**Elastic constant C33 and formation energy for crystals of space group P4/mmm**

Calculated values of elastic constant C33 and formation energy are reported here for 8 crystals of space group P4/mmm. They were obtained with VASP at the PBEsol level.

```
crystal    C33 (GPa)  formation energy (eV/atom)
NaCu4Se3        70.5                     −0.3024
CdSnS2         146.0                     −0.4782
HfTiCO         570.5                     −1.7820
BaSrF4         113.0                     −3.9030
SrCa2AsN       137.8                     −1.0713
Mg4SiGe        115.4                     −0.2167
Ca2MgSbN       137.1                     −1.0205
TaAl5CuMo      273.9                     −0.2338
```

Within this set, the formation energy shows no systematic dependence on the elastic constant C33. The formation energy ranges from −3.9030 eV/atom for BaSrF4 to −0.2167 eV/atom for Mg4SiGe.